The densities of states near the Fermi level of crystals of three elements from calculation

Listed in the table are the densities of states near the Fermi level of 12 crystals of three elements, computed with PBE using the GPAW code. Keep in mind that a different method, r2SCAN, was used to relax the crystal structures before these calculations were done. The mean atomic mass was not obtained from the calculations but simply worked out from each formula.

| crystal | structure | mean atomic mass (u) | DOS within 0.2 eV of the Fermi level (states/eV per atom) |
|---|---|---|---|
| Ti4Si3C | Fmmm | 36 | 0.525 |
| Al3Cu2Ru | Fmm2 | 52 | 0.440 |
| Al2CuRu | Cmme | 55 | 0.482 |
| VWSi4 | Cmmm | 58 | 0.325 |
| Al4Sb3P | Cmmm | 63 | 0.489 |
| Ru3SiGe4 | P3m1 | 78 | 0.729 |
| Ta2Nb3P5 | Immm | 80 | 0.653 |
| InBSb2 | R3m | 92 | 0.173 |
| Cd2TeS | R-3m | 96 | 0.255 |
| WMoN | I-4m2 | 98 | 0.635 |
| ZnPbSe2 | P4mm | 108 | 0.237 |
| HgZnTe2 | R-3m | 130 | 0.591 |

The density of states near the Fermi level ranges from 0.173 states/eV per atom for InBSb2 up to 0.729 states/eV per atom for Ru3SiGe4. In this table the mean atomic mass and the density of states near the Fermi level show no clear relation to each other.